### Results for crystals of space group I-4m2: effective hole mass and band gap

The following 8 crystals of space group I-4m2 were calculated with PBEsol in SIESTA. The table gives their effective hole mass and band gap. The calculations use geometries relaxed earlier with PBE. The mean atomic mass is computed from the formula and is not an output of the calculations. Some of these crystals exist only on paper. Calculations of this kind do not tell whether all of them can be made.

| crystal | hole mass (mₑ) | band gap (eV) | mean atomic mass (u) |
|---|---|---|---|
| Zr2SiSnO8 | 2.9 | 3.312 | 38.1 |
| ScTaSi2O8 | 2.4 | 3.392 | 34.2 |
| TaInSi2O8 | 2.4 | 3.376 | 40.0 |
| YScAl2Ga4N8 | 1.5 | 1.715 | 36.2 |
| Al2Ga3P5 | 0.2 | 1.450 | 41.8 |
| Al5As4P | 0.2 | 1.402 | 46.6 |
| Zn4CdSe5 | 0.2 | 0.992 | 76.9 |
| Ga3In2P5 | 0.2 | 0.969 | 59.4 |

Ranked by mean atomic mass, the crystals largely fall in the reverse order in band gap, but the match is not exact. TaInSi2O8 is an exception to this: its mean atomic mass is higher than that of YScAl2Ga4N8 (40.0 u against 36.2 u), yet its band gap is larger (3.376 eV against 1.715 eV). Across the table, ScTaSi2O8 is at the top end of the band gap range with 3.392 eV, and Ga3In2P5 is at the bottom end with 0.969 eV. Averaged over the 3 crystals that contain oxygen, the band gap is 3.360 eV. For the rest of the table the mean is 1.306 eV.